## Crystals that contain indium: formation energy, volume per atom and density

The calculations cover 11 crystals that contain indium. They were run with PBEsol in VASP 6.6.1. The table collects the resulting formation energy, volume per atom and density. Unlike the other columns, the mean atomic mass is not computed. It is taken from the formula.

```
crystal      structure  formation energy (eV/atom)  volume per atom (Å³)  density (g/cm³)  mean atomic mass (u)
Zn3In2O6           R3m                     −1.4978                 12.76            6.172                 47.43
Y3Al2InN6         P31m                     −1.1880                 14.79            4.862                 43.30
Sc2GaInN4         P2/m                     −0.9898                 11.13            6.161                 41.31
LaInRh2Sb         I4mm                     −0.6399                 21.51            8.975                116.26
La2InNi2        P4/mbm                     −0.4443                 21.55            7.862                102.01
CaIn2Sn         P4/mmm                     −0.4072                 25.26            6.385                 97.11
In3Ni2Au          Cccm                     −0.1797                 18.57            9.816                109.80
AlIn2Sb3            Cc                     −0.0859                 32.71            5.262                103.65
InAgAu2          P-6m2                     −0.0286                 21.07           12.147                154.16
AlIn3Bi2Sb2         Cm                     −0.0022                 34.73            6.174                129.12
InSb         NiAs type                      0.0320                 27.78            7.070                118.29
```

Crystals with a higher formation energy mostly have a higher mean atomic mass as well. This is a tendency, not a strict rule. Sc2GaInN4 and Zn3In2O6 do not fit the tendency. Sc2GaInN4 has a higher formation energy (−0.9898 eV/atom, against −1.4978 eV/atom for Zn3In2O6). Its mean atomic mass is lower all the same (41.31 u, against 47.43 u). The range of the formation energy runs from −1.4978 eV/atom for Zn3In2O6 to 0.0320 eV/atom for InSb. Consider the 4 crystals that contain antimony. Their formation energy averages −0.1740 eV/atom. For all other crystals, the average is −0.6765 eV/atom. These results do not tell us which crystals can be made. Some of the crystals exist only on paper.